## Computed maximum atomic spin moment and gap between filled and empty levels of nitrogen vacancies

Using SIESTA with PBE, the maximum atomic spin moment and gap between filled and empty levels were calculated for 7 nitrogen vacancies, and the table below presents them side by side. It should be kept in mind that the geometries come from a prior relaxation with PBEsol.

```json
[
  {"crystal": "Zr3Si3N8", "crystal structure": "R3", "defect": "N vacancy (next to 1 Si), cell of 27 atoms", "max. spin moment of an atom (μB)": 0.311, "gap between filled and empty levels (eV)": 0.34},
  {"crystal": "Al2InN3", "crystal structure": "P3m1", "defect": "N vacancy (site 3 of 6), cell of 35 atoms", "max. spin moment of an atom (μB)": 0.252, "gap between filled and empty levels (eV)": 0.00},
  {"crystal": "Si2N2O", "crystal structure": "Cmc2_1", "defect": "N vacancy, cell of 29 atoms", "max. spin moment of an atom (μB)": 0.339, "gap between filled and empty levels (eV)": 0.71},
  {"crystal": "Si3N4", "crystal structure": "I-43d", "defect": "N vacancy, cell of 27 atoms", "max. spin moment of an atom (μB)": 0.195, "gap between filled and empty levels (eV)": 0.00},
  {"crystal": "ZnSiN2", "crystal structure": "R3m", "defect": "N vacancy (next to 1 Si), cell of 27 atoms", "max. spin moment of an atom (μB)": 0.214, "gap between filled and empty levels (eV)": 0.08},
  {"crystal": "AlBN2", "crystal structure": "P3m1", "defect": "N vacancy (next to 1 Al and 3 B), −1% biaxial strain in the (0001) plane, cell of 35 atoms", "max. spin moment of an atom (μB)": 0.198, "gap between filled and empty levels (eV)": 0.00},
  {"crystal": "SiGe5N8", "crystal structure": "Pm", "defect": "N vacancy (site 2 of 8), cell of 27 atoms", "max. spin moment of an atom (μB)": 0.243, "gap between filled and empty levels (eV)": 0.14}
]
```

Crystals with a larger gap between filled and empty levels tend to have a larger maximum atomic spin moment as well, although this is a tendency rather than a strict rule. A counterexample is provided by the N vacancy in ZnSiN2, whose gap between filled and empty levels of 0.08 eV is larger than the 0.00 eV of the N vacancy in Al2InN3, while its maximum atomic spin moment (0.214 μB) is nevertheless smaller than the 0.252 μB of the N vacancy in Al2InN3. The maximum atomic spin moment ranges from 0.195 μB for the N vacancy in Si3N4 up to 0.339 μB for the N vacancy in Si2N2O, so these two crystals mark the smallest and the largest maximum atomic spin moment in the table.